Computed density of states near the Fermi level and mean nearest-neighbour distance, films with (0001) faces

The data set covers 15 films with (0001) faces. Their density of states near the Fermi level and mean nearest-neighbour distance are computed values, from PBEsol calculations run in GPAW 26.7.0.

| crystal | crystal structure | film | DOS within 0.2 eV of the Fermi level (states/eV per atom) | mean nearest-neighbour distance (Å) |
|---|---|---|---|---|
| AlGa2Pt2(0001) | – | 10 Å, Al at the surface | 0.2 | 2.566 |
| Ag(0001) | P6_3/mmc | 16.3 Å | 0.3 | 2.858 |
| Te5S2(0001) | – | 14 Å, S at the surface | 0.3 | 2.576 |
| Rh3Si2(0001) | P-3m1 | 15.1 Å | 0.5 | 2.397 |
| YAl3(0001) | P6_3/mmc | 6.8 Å | 0.5 | 2.818 |
| InC(0001) | P6_3/mmc | 10.0 Å | 0.5 | 2.218 |
| Ge(0001) | P6_3/mmc | 7.4 Å | 0.5 | 2.770 |
| AgAu2Pd2(0001) | – | 12 Å, Pd at the surface | 0.6 | 2.812 |
| TaSi2(0001) | P6_422 | 4.4 Å | 0.6 | 2.558 |
| Ir3W(0001) | P6_3/mmc | 6.6 Å | 0.6 | 2.640 |
| NbSi2(0001) | P6_422 | 11.0 Å | 0.8 | 2.574 |
| Co3Pd2(0001) | – | 10 Å, Pd at the surface | 1.1 | 2.446 |
| Ru(0001) | hcp | 4.2 Å | 1.3 | 2.508 |
| Sc3Al(0001) | P6_3/mmc | 5.0 Å | 1.7 | 2.923 |
| Ti3Nb2(0001) | – | 12 Å, Nb at the surface | 1.8 | 2.871 |

The highest density of states near the Fermi level in the table belongs to Ti3Nb2(0001) (1.8 states/eV per atom), and the lowest to AlGa2Pt2(0001) (0.2 states/eV per atom). The density of states near the Fermi level of a crystal here gives little indication of its mean nearest-neighbour distance.